### Calculated density and volume per atom of crystals of four elements

Calculations with PET-MAD-S 1.6 in UPET 0.3.1 provided the density and volume per atom for the 9 crystals of four elements in the following table. From the formula alone follows the mean atomic mass, so this column is not a calculated result.

```
crystal     structure  density (g/cm³)  mean atomic mass (u)  volume per atom (Å³)
ZrHf2Ti2N5        R3m             9.35                    61                10.908
NaSc2AgTe4     P4/mmm             5.63                    91                26.962
Zn2Cd4PdPt       Pmm2            10.58                   110                17.296
MgZn4SeS4         R3m             3.93                    49                20.810
BaHfGe2Cl          Cc             6.42                    99                25.677
Ba2Ag2BiSb      P-3m1             6.99                   137                32.523
Ti4AlInN2       P-6m2             5.44                    45                13.784
SnPbTeS            Cm             6.70                   121                30.070
Al2GaSb2N        P3m1             4.70                    64                22.435
```

There is a tendency for the volume per atom to be larger where the mean atomic mass is higher. This does not hold for Zn2Cd4PdPt and NaSc2AgTe4. The mean atomic mass of Zn2Cd4PdPt is higher (110 u against 91 u), while its volume per atom is smaller (17.296 Å³ against 26.962 Å³). The volume per atom ranges from 10.908 Å³ for ZrHf2Ti2N5 to 32.523 Å³ for Ba2Ag2BiSb.